# Calculated lattice parameter a and lattice thermal conductivity at 300 K of crystals of space group I-4m2 that contain nitrogen

For each of 13 crystals of space group I-4m2 that contain nitrogen, the lattice parameter a and lattice thermal conductivity at 300 K were calculated using PET-OMat-S as implemented in UPET 0.3.1, and the results are collected in the following table.

```
crystal      a (Å)  lattice thermal conductivity at 300 K (W/(m K))
Al2InP2N    3.7438                                               13
In3P2N      4.0063                                               27
Ga3P2N      3.6833                                               27
Al2BN3      2.9075                                               38
Sc2InN3     3.5099                                               42
Al2In3N5    3.3824                                               52
AlIn2N3     3.4027                                               66
GaIn2N3     3.4399                                               66
AlGa2In2N5  3.3211                                               72
Ga2InN3     3.3218                                               76
Al2InN3     3.2550                                               83
B3PN2       2.7784                                              152
AlB2N3      2.7204                                              164
```

As a rule, though not in every case, the lattice parameter a is smaller for crystals whose lattice thermal conductivity at 300 K is higher. AlIn2N3 and Al2BN3 provide a counterexample. The lattice thermal conductivity at 300 K of AlIn2N3 is higher (66 W/(m K) against 38 W/(m K)), but the lattice parameter a of AlIn2N3 is larger (3.4027 Å against 2.9075 Å). AlB2N3 shows the highest lattice thermal conductivity at 300 K of all entries, 164 W/(m K). At the other end of the range lies Al2InP2N, with 13 W/(m K).